For 10 crystals that contain manganese, the net spin moments per atom listed in the table are results of calculations carried out with CP2K at the LDA level. The crystal structures used here had previously been relaxed with rev-vdW-DF2. Mean atomic masses are included for reference and follow from the formulas rather than from any calculation.

| crystal | structure | net moment per atom (μB) | mean atomic mass (u) |
|---|---|---|---|
| MnOF | Pnma | 1.333 | 29.98 |
| MnBi2Te4 | R-3m | 0.714 | 140.47 |
| MnCrP2S6 | C2 | 0.703 | 36.12 |
| MnPb2N2 | I4/mmm | 0.600 | 99.47 |
| VMnTe4 | P-6m2 | 0.569 | 102.71 |
| MnSbO3 | P4mm | 0.003 | 44.94 |
| MnPSe3 | R-3 | 0.000 | 64.56 |
| MnBiSe3 | C2/m | 0.000 | 100.17 |
| MnBiS3 | C2/m | 0.000 | 72.02 |
| MnSbSe3 | C2/m | 0.000 | 82.72 |

MnPb2N2 and MnBiSe3 have nearly the same mean atomic mass, 99.47 u and 100.17 u, but clearly different net spin moments per atom, 0.600 μB and 0.000 μB. The net spin moments per atom do not follow the mean atomic masses in any recognisable way across these crystals. A mean net spin moment per atom of 0.000 μB is found for the 3 crystals that contain selenium, whereas the others reach an average of 0.560 μB.